We calculate the distance to the site's neighbours and maximum gap near the Fermi level of 12 point defects in crystals that contain aluminium with r2SCAN+D4 in the unnamed code and collect the values in the table below.

```
crystal      crystal structure                      defect  mean distance to neighbours (Å)  max. gap near the Fermi level (eV)
AlN                   wurtzite  Cd-doped, cell of 72 atoms                             2.15                                4.18
AlAg2BS4                   I-4  Ga-doped, cell of 40 atoms                             2.25                                2.51
LiAlO2                P4_12_12                    6.25% Mg                             1.99                                5.29
LaAlO3                    R-3c  Hg-doped, cell of 70 atoms                             2.14                                3.69
Al4Ga2As3P3               P3m1  Mg-doped, cell of 48 atoms                             2.48                                1.54
ZnAl2O4                 spinel   S-doped, cell of 28 atoms                             2.22                                3.64
AlAgO2                    R-3m  Se-doped, cell of 52 atoms                             2.34                                1.73
AlGaIn2P4                   Pm                    6.25% Si                             2.48                                1.43
AlGa2SbAs2                P3m1                    5.56% Zn                             2.51                                0.22
AlIn4As2P3                 R3m  Se-doped, cell of 30 atoms                             2.72                                0.74
AlInP2                   P-4m2  Ga-doped, cell of 32 atoms                             2.38                                1.90
Al2In2SbAs3               Pmm2  Se-doped, cell of 32 atoms                             2.66                                0.64
```

In most pairs of crystals, the one with the larger distance to the site's neighbours has the smaller maximum gap near the Fermi level. Se-doped AlIn4As2P3 breaks the pattern relative to AlGa2SbAs2 with 5.56% Zn. Its distance to the site's neighbours is larger (2.72 Å against 2.51 Å), and still its maximum gap near the Fermi level is larger (0.74 eV against 0.22 eV). AlGa2SbAs2 with 5.56% Zn shows the smallest maximum gap near the Fermi level, 0.22 eV, and LiAlO2 with 6.25% Mg the largest, 5.29 eV.